## Computed Poisson's ratio, volume per atom and transverse speed of sound in crystals of space group Pmmm

Each of the 9 crystals of space group Pmmm below was calculated with LDA in VASP, and the table gives the resulting Poisson's ratio, volume per atom and transverse speed of sound.

| crystal | Poisson's ratio | volume per atom (Å³) | transverse speed of sound (km/s) |
|---|---|---|---|
| NbCoRuMo | 0.36 | 13.79 | 2.86 |
| FeNi2Pt | 0.33 | 11.60 | 2.65 |
| HfVSi2 | 0.33 | 14.46 | 2.69 |
| TiNbSi2 | 0.32 | 14.58 | 3.42 |
| TiMoSi2 | 0.30 | 13.81 | 3.79 |
| ScAl2InN4 | 0.23 | 10.12 | 5.30 |
| YSc2AlN4 | 0.22 | 11.08 | 5.47 |
| Sc2AlInN4 | 0.22 | 10.64 | 5.22 |
| MgTiB4 | 0.14 | 8.63 | 7.35 |

Of the crystals in the table, TiNbSi2 has the largest volume per atom, 14.58 Å³, and MgTiB4 the smallest, 8.63 Å³. As a tendency, the crystals with the higher Poisson's ratios are also those with the larger volumes per atom, with some exceptions. NbCoRuMo and TiNbSi2 go the other way. Although the Poisson's ratio of NbCoRuMo is higher (0.36 versus 0.32), its volume per atom of 13.79 Å³ is smaller than the 14.58 Å³ found for TiNbSi2. A further case is FeNi2Pt compared with TiMoSi2. Although FeNi2Pt has the higher Poisson's ratio of the two, at 0.33 against 0.30, it shows the smaller volume per atom, 11.60 Å³ against 13.81 Å³. Taking only the 3 crystals that contain silicon, the mean volume per atom comes to 14.28 Å³, against 10.98 Å³ for the remaining ones.